# Crystals of four elements: bulk modulus and volume per atom

We calculate the bulk modulus and volume per atom of 10 crystals of four elements. We use BEEF-vdW and run the calculations in VASP. The table below shows the results.

```
crystal              bulk modulus (GPa)  volume per atom (Å³)
AgHgSCl (Pmma)                     20.2                 28.03
Al2CuAgTe4 (I-4)                   42.9                 30.38
InTlAg2S4 (I-4)                    43.8                 26.61
InCuSeS (Pmm2)                     54.2                 24.15
Ca6SiGeO2 (Fm-3m)                  56.0                 21.41
Ca6SiGeO2 (P4/mmm)                 56.2                 21.40
MgZn3C4N8 (R-3m)                  100.4                 11.19
Al4Co2AgRu (I4/mmm)               158.7                 13.27
Ca2NbAlO6 (Fm-3m)                 170.2                 11.65
Al4Co2RhRu (I4/mmm)               184.9                 12.67
```

MgZn3C4N8 shows the smallest volume per atom, 11.19 Å³. Al2CuAgTe4 shows the largest, 30.38 Å³. The table shows a trend. The bulk modulus is usually lower in crystals whose volume per atom is larger. An exception is Al4Co2RhRu against MgZn3C4N8. Its volume per atom is larger (12.67 Å³ against 11.19 Å³), yet its bulk modulus is higher (184.9 GPa against 100.4 GPa). The mean volume per atom is 26.26 Å³ for the 3 crystals that contain sulfur and 17.42 Å³ for all others.